Results for crystals of space group F-43m that contain oxygen: lattice parameter a and formation energy

We calculated the lattice parameter a and formation energy of 10 crystals of space group F-43m that contain oxygen with PBE, using VASP. The values are collected below.

```
crystal      a (Å)  formation energy (eV/atom)
BaNaSnBiO6  8.4023                      -1.581
BaSrZrHfO6  8.3688                      -3.328
SrLaAgTeO6  8.3649                      -1.777
BaSrTaInO6  8.3301                      -2.657
CaNbCrPbO6  7.9151                      -2.302
GeCO4       7.1528                      -0.980
BaCaYBiO6   8.5984                      -2.314
LiAlIr4O8   8.6128                      -0.935
TlO4F       7.3918                       1.053
BaCaYPO6    7.9505                      -2.743
```

- TlO4F has the highest formation energy, at 1.053 eV/atom. BaSrZrHfO6 has the lowest, at -3.328 eV/atom.
- In this set, the lattice parameter a does not follow the formation energy in any clear way.
- The 5 crystals that contain barium have a mean formation energy of -2.525 eV/atom, the others one of -0.988 eV/atom.